# Computed minimum direct gap and lattice parameter a of selected crystals of space group Pmm2 that contain oxygen

We calculated the minimum direct gap and lattice parameter a of 8 crystals of space group Pmm2 that contain oxygen with TPSS, using VASP. The table shows the results.

| crystal | minimum direct gap (eV) | a (Å) |
|---|---|---|
| MgCdSnO3 | 1.14 | 3.6146 |
| Sr2NbSbO6 | 1.30 | 4.0419 |
| BaSn2PbO6 | 1.86 | 4.1376 |
| Sr2NbBiO6 | 2.19 | 4.0149 |
| ScNbPb2O6 | 2.44 | 4.0425 |
| BaSrZrTiO6 | 2.54 | 5.7390 |
| BaSrHfTiO6 | 2.60 | 5.7218 |
| BaSrTiSnO6 | 3.10 | 5.6969 |

The lattice parameter a of BaSrZrTiO6, 5.7390 Å, is the largest value in the table, and that of MgCdSnO3, 3.6146 Å, is the smallest. The minimum direct gap and the lattice parameter a tend to rise together: a larger minimum direct gap usually goes with a larger lattice parameter a. Compared with BaSrZrTiO6, BaSrTiSnO6 has a larger minimum direct gap (3.10 eV against 2.54 eV) but a smaller lattice parameter a (5.6969 Å against 5.7390 Å), which runs against the trend.